# Calculated density of states near the Fermi level and distance to the site's neighbours for hafnium-doped crystals

Calculated density of states near the Fermi level and distance to the site's neighbours for 11 hafnium-doped crystals. Method PBEsol, program VASP.

| crystal | crystal structure | defect | DOS within 0.4 eV of the Fermi level (states/eV per atom) | mean distance to neighbours (Å) |
|---|---|---|---|---|
| ZrTaN2 | P-6m2 | Hf-doped, cell of 36 atoms | 0.36 | 2.25 |
| Zr3TaC4 | Pm-3m | Hf-doped, cell of 32 atoms | 0.24 | 2.29 |
| TaNbAsP | Imm2 | Hf-doped, cell of 36 atoms | 0.25 | 2.60 |
| Cu | fcc | Hf-doped, cell of 27 atoms | 0.34 | 2.60 |
| TaNbSi4 | P2 | Hf-doped, cell of 36 atoms | 0.30 | 2.72 |
| Nb3Ga2 | P4/mbm | Hf-doped, cell of 30 atoms | 0.45 | 2.73 |
| Al5CuWMo | P4/mmm | Hf-doped, cell of 32 atoms | 0.29 | 2.75 |
| TiNbCo4 | F-43m | Hf-doped, cell of 24 atoms | 1.42 | 2.80 |
| TaW | Cmmm | Hf-doped, cell of 32 atoms | 0.77 | 2.81 |
| Ta | bcc | Hf-doped, cell of 32 atoms | 1.29 | 2.89 |
| SrAg2 | Imma | Hf-doped, cell of 24 atoms | 0.52 | 3.40 |

Crystals with a higher density of states near the Fermi level mostly have a larger distance to the site's neighbours as well. Counterexample: density of states near the Fermi level of Hf-doped ZrTaN2 is higher than that of Hf-doped Al5CuWMo (0.36 states/eV per atom, 0.29 states/eV per atom), yet the distance to the site's neighbours of Hf-doped ZrTaN2 is smaller (2.25 Å, 2.75 Å). Hf-doped TiNbCo4 against Hf-doped SrAg2 is a further case. The density of states near the Fermi level of Hf-doped TiNbCo4 is higher (1.42 states/eV per atom against 0.52 states/eV per atom), while its distance to the site's neighbours, at 2.80 Å, is smaller than the 3.40 Å found for Hf-doped SrAg2.